The table lists the surface energy and mean nearest-neighbour distance of 11 films that contain tin, all calculated with MACE-MPA-0 in MACE.

```
crystal         crystal structure    film  surface energy (J/m²)  mean nearest-neighbour distance (Å)
Ba2Sn(010)                   Pnma   8.3 Å                    0.4                                3.438
SnPbTe2(010)                 C2/m   6.9 Å                    0.4                                3.091
AuSn4(001)                   Ccce  13.3 Å                    0.4                                2.837
CuAuSn8(010)                 C222  17.4 Å                    0.3                                2.800
Cs2SnCl6(111)               Fm-3m  12.4 Å                    0.1                                2.751
Cu2AgSn(001)                 Cmcm   6.6 Å                    0.7                                2.696
CdCu2Sn(11-20)              P-6m2   8.4 Å                    0.7                                2.599
TiFe2Sn(110)              Heusler   8.4 Å                    1.9                                2.572
GeSn2C(11-20)                 R3m   7.8 Å                    0.6                                2.294
Li2SnN2(11-20)              P-3m1   6.5 Å                    1.2                                2.077
SnC(11-20)                   P3m1   7.2 Å                    0.7                                1.907
```

Of all entries, TiFe2Sn(110) has the highest surface energy, 1.9 J/m², and Cs2SnCl6(111) the lowest, 0.1 J/m². The surface energy and the mean nearest-neighbour distance tend to move in opposite directions. Where the surface energy is higher, the mean nearest-neighbour distance is mostly smaller. An exception appears between Ba2Sn(010) (surface energy 0.4 J/m², mean nearest-neighbour distance 3.438 Å) and Cs2SnCl6(111) (surface energy 0.1 J/m², mean nearest-neighbour distance 2.751 Å). The surface energy is higher for Ba2Sn(010), but its mean nearest-neighbour distance is larger.